The following 11 films that contain phosphorus are shown with electron affinity and ionisation energy. The calculations used LDA and were run in CP2K. Before these calculations, all crystal structures had been relaxed with r2SCAN.

| crystal | crystal structure | film | electron affinity (eV) | ionisation energy (eV) |
|---|---|---|---|---|
| Na3P(10-10) | P6_3/mmc | 4.3 Å | 2.4 | 2.46 |
| Ga2In3P5(100) | C2 | 4.5 Å | 4.5 | 4.58 |
| In5AsP3N(010) | Imm2 | 6.1 Å | 4.9 | 5.00 |
| In3SbAsP(010) | Cm | 6.5 Å | 4.6 | 5.06 |
| InBP2(11-20) | P3m1 | 7.2 Å | 4.4 | 5.07 |
| Ga5Sb2As2P(11-20) | R3m | 4.1 Å | 3.9 | 5.24 |
| Al2InBP4(11-20) | P3m1 | 3.8 Å | 4.1 | 5.30 |
| Al5SbAs3P(010) | Cm | 6.1 Å | 5.1 | 5.30 |
| Al2In2BP5(010) | Cm | 5.8 Å | 5.1 | 5.48 |
| AlGa3PN3(010) | Cm | 6.7 Å | 4.0 | 5.58 |
| GaAlP2(11-20) | P3m1 | 7.7 Å | 4.0 | 5.82 |

Knowing the electron affinity of a crystal here says little about its ionisation energy.